### Crystals that contain titanium compared by Young's modulus and formation energy

Below are the Young's modulus and formation energy of 16 crystals that contain titanium. All values come from SevenNet-0 calculations run in SevenNet.

| crystal | structure | Young's modulus (GPa) | formation energy (eV/atom) |
|---|---|---|---|
| TiCrCo2Sb2 | R3m | 94.2 | −0.32 |
| TiO2 | C2/m | 146.7 | −3.10 |
| Mg2Ti3GaO8 | R-3m | 142.6 | −2.69 |
| Ti3Ir3Si2Ge | P-6 | 115.2 | −0.92 |
| Sc2TiSiO7 | Cm | 142.3 | −3.27 |
| SrTi2PbO6 | Fm-3m | 232.1 | −2.75 |
| TiPt3 | Cu3Au type | 158.6 | −0.87 |
| Sr2TiNbS6 | P4/mmm | 65.2 | −1.39 |
| La2Ti3AuSi4 | P-4m2 | 94.7 | −0.74 |
| TiSiPb2O6 | P4/mmm | 230.6 | −2.08 |
| TiSnH6 | Fm-3m | 33.9 | 0.25 |
| Ti2SiSnO8 | Pmmm | 256.7 | −2.50 |
| HfTiW2Si4 | Pm | 107.5 | −0.53 |
| Ti4Ni3PtGe4 | P-43m | 87.1 | −0.72 |
| ZrHfTiN3 | I4mm | 292.4 | −1.76 |
| Hf2Ti2MoN5 | R3m | 212.3 | −1.45 |

The formation energy and the Young's modulus mostly move in opposite directions here. A crystal with a higher formation energy usually has a lower Young's modulus. The trend does not hold for ZrHfTiN3 and Sc2TiSiO7. The formation energy is −1.76 eV/atom for ZrHfTiN3 and −3.27 eV/atom for Sc2TiSiO7, while the Young's modulus is 292.4 GPa for ZrHfTiN3, which is higher than the 142.3 GPa of Sc2TiSiO7. Looking at the formation energy, TiSnH6 comes out on top with 0.25 eV/atom, and Sc2TiSiO7 comes last with −3.27 eV/atom. Among the 6 crystals that contain oxygen, the mean formation energy comes to −2.73 eV/atom. The other crystals reach a mean of −0.84 eV/atom.